Density of states near the Fermi level and density of crystals that contain tin

For 17 crystals that contain tin we calculated the density of states near the Fermi level and density with PBE, using GPAW 26.7.0, and the results are collected in the following table.

| crystal | DOS within 0.2 eV of the Fermi level (states/eV per atom) | density (g/cm³) |
|---|---|---|
| MgPt4Sn (F-43m) | 0.700 | 14.066 |
| Ag2AuSn (Amm2) | 0.284 | 11.319 |
| Mg3Pt3Sn2 (Pmm2) | 0.381 | 10.221 |
| In2Ag3Au3Sn (P3m1) | 0.369 | 9.994 |
| Nb6SnPb (Pm-3) | 1.376 | 9.655 |
| Cu3Ag3Sn2 (R3m) | 0.232 | 9.102 |
| CoCu2AuSn4 (P3m1) | 0.432 | 9.084 |
| Ni3Sn4 (C2/m) | 0.437 | 8.463 |
| Ga2Co3Sn2 (Cm) | 0.890 | 8.028 |
| SnPbBiAs (R3m) | 0.435 | 6.963 |
| ScSn3N4 (Pm-3m) | 0.376 | 6.891 |
| Sn3Sb5 (P4mm) | 0.277 | 6.586 |
| Ge2Sn3C (I-4m2) | 0.178 | 5.723 |
| ZnSnAs2 (R3m) | 0.075 | 5.291 |
| Ge7Sn3 (Cm) | 0.083 | 5.236 |
| Ge5Sn (P3m1) | 0.064 | 5.138 |
| Ge9Sn (Imm2) | 0.039 | 5.112 |

The highest density belongs to MgPt4Sn (14.066 g/cm³). The lowest density belongs to Ge9Sn (5.112 g/cm³). Crystals with a higher density of states near the Fermi level mostly have a higher density as well. Not every pair fits. Ga2Co3Sn2 has a density of states near the Fermi level of 0.890 states/eV per atom and Ag2AuSn one of 0.284 states/eV per atom, so the density of states near the Fermi level of Ga2Co3Sn2 is higher, but the density of Ga2Co3Sn2 is lower: 8.028 g/cm³, compared with 11.319 g/cm³ for Ag2AuSn.